The table lists minimum direct gap and electron affinity for 15 films with (110) faces. All values were calculated with HSE06 in VASP. All crystals were relaxed with PBEsol first.

```
crystal,crystal structure,film,minimum direct gap (eV),electron affinity (eV)
InAs(110),zinc blende,6.5 Å,1.52,4.295
PbS(110),rock salt,18.8 Å,0.52,3.960
AlP(110),zinc blende,7.7 Å,2.54,4.198
TiO2(110),rutile,13.0 Å,3.63,4.789
YScN2(110),P4/mmm,7.0 Å,1.10,2.557
GaSb(110),zinc blende,13.0 Å,1.45,3.770
GaCuTe2(110),I-42d,4.2 Å,2.19,3.492
Na2Mg2SbAs(110),Pmma,6.7 Å,1.21,3.429
MgGeAs2(110),I-42d,6.3 Å,1.00,4.551
CsCl(110),rock salt,9.7 Å,5.43,1.039
HgS(110),zinc blende,14.6 Å,1.14,4.887
CaH2(110),fluorite,17.1 Å,1.44,1.813
Sc2Ga3N5(110),–,"8 Å, Sc at the surface",1.54,1.905
SnS(110),rock salt,8.1 Å,1.31,3.611
CdSnAs2(110),I-42d,8.6 Å,1.38,4.103
```

HgS(110) has the largest electron affinity in the table, 4.887 eV. CsCl(110) has the smallest, 1.039 eV. In this table, electron affinity and minimum direct gap show no clear relation.